A survey of band gap, effective electron mass and effective hole mass in crystals that contain indium

For 10 crystals that contain indium we collect here the band gap, effective electron mass and effective hole mass, obtained from calculations with SCAN in GPAW. The geometries used here come from an earlier relaxation with PBEsol. Only the mean atomic mass is not a calculated quantity here. It is determined by the chemical formula.

```
crystal,band gap (eV),electron mass (mₑ),mean atomic mass (u),hole mass (mₑ)
Sc2InBiO6 (Cm),2.615,1.42,50.97,1.743
Al2InAs2P (P3m1),1.206,0.34,58.27,0.230
Ga3In5Se8 (C2),0.674,0.32,88.44,0.293
InB3P4 (I-42m),0.835,0.30,33.89,0.264
AlGaIn2P4 (Pm),1.350,0.16,56.28,0.242
AlGa2InS6 (R3),1.372,0.14,47.36,0.629
AlIn3P4 (Amm2),1.532,0.12,61.92,0.235
GaIn5P6 (P3m1),0.819,0.10,69.14,0.176
Ga2In4As3P3 (Cm),0.560,0.05,76.37,0.106
GaIn2As2P (Cm),0.448,0.03,80.03,0.085
```

- The effective electron mass spans a range from 0.03 mₑ for GaIn2As2P to 1.42 mₑ for Sc2InBiO6.
- Crystals with a larger effective hole mass mostly show a larger effective electron mass too, even if a few do not follow this pattern.
- One exception is AlGa2InS6: its effective hole mass of 0.629 mₑ is larger than that of Al2InAs2P (0.230 mₑ), but its effective electron mass, 0.14 mₑ, is smaller than the 0.34 mₑ of Al2InAs2P.

These results say nothing about whether the crystals can all be made. Some of them exist only on paper.